Calculations with PBE in VASP 6.6.1 supply the gap between filled and empty levels and change in volume per atom of 14 palladium-doped crystals, which the following table sets side by side.

```
crystal,crystal structure,defect,gap between filled and empty levels (eV),change in volume (%)
TiO2,Pnma,"Pd-doped, cell of 24 atoms",0.719,-4.4
ZrO2,Pnma,"Pd-doped, cell of 24 atoms",0.717,-3.9
Zr3HfO8,Immm,"Pd-doped, cell of 24 atoms",0.960,-1.8
SnO2,I4_1/amd,"Pd-doped, cell of 30 atoms",1.143,-1.2
HfO2,I4_1/amd,"Pd-doped, cell of 30 atoms",1.621,-1.1
RbKPt4Se6,R3m,"Pd-doped, cell of 24 atoms",0.636,-0.1
PtAs2,Pa-3,"Pd-doped, cell of 24 atoms",0.000,0.2
Cu2ZnSnSe4,I-4,"Pd-doped, cell of 32 atoms",0.000,0.7
HfTiO4,Pmma,"Pd-doped, cell of 24 atoms",1.037,0.8
Cu3AsS4,Pmn2_1,"Pd-doped, cell of 32 atoms",0.000,1.0
RuSb2,Pnnm,"Pd-doped, −2.4% biaxial strain in the (001) plane, cell of 24 atoms",0.000,1.8
RbHfCuN2,P-4m2,"Pd-doped, cell of 30 atoms",0.000,2.0
Li2TaNbO6,R3,"Pd-doped, cell of 40 atoms",0.000,2.1
Li2HfWO6,R3,"Pd-doped, cell of 40 atoms",0.000,2.3
```

Crystals with a larger gap between filled and empty levels mostly have a smaller change in volume per atom. With a gap between filled and empty levels of 1.621 eV, Pd-doped HfO2 outranks Pd-doped TiO2 at 0.719 eV. Its change in volume per atom, however, comes out larger: −1.1 % for Pd-doped HfO2 against −4.4 % for Pd-doped TiO2.